Here are calculated values for 9 crystals of space group P6_3mc that contain oxygen, covering band gap and volume per atom, obtained with PBEsol using VASP. The mean atomic mass is included for reference and follows from the formula, not from any calculation.

```
crystal	band gap (eV)	volume per atom (Å³)	mean atomic mass (u)
SiGe6O8	2.56	15.9	39.46
SiPb6O8	2.28	19.7	93.29
TiGeO4	4.36	22.6	30.75
HfSiO4	4.92	23.0	45.10
VAlO4	3.37	21.1	23.65
SiSn6O8	1.63	17.9	57.89
BaPtO3	1.98	15.4	76.08
BaMnO3	0.00	13.5	48.05
ZrSiO4	5.02	23.4	30.55
```

Of all the entries, ZrSiO4 shows the largest volume per atom (23.4 Å³) and BaMnO3 the smallest (13.5 Å³). There is a general tendency for the volume per atom to be larger where the band gap is larger, with some exceptions. This does not hold for SiGe6O8 and SiPb6O8: the band gap of SiGe6O8 is larger (2.56 eV compared with 2.28 eV), but its volume per atom is smaller, 15.9 Å³ against 19.7 Å³. The series SiGe6O8 15.9 Å³, SiSn6O8 17.9 Å³, SiPb6O8 19.7 Å³ changes only one element, moving down a group, and the volume per atom increases each time.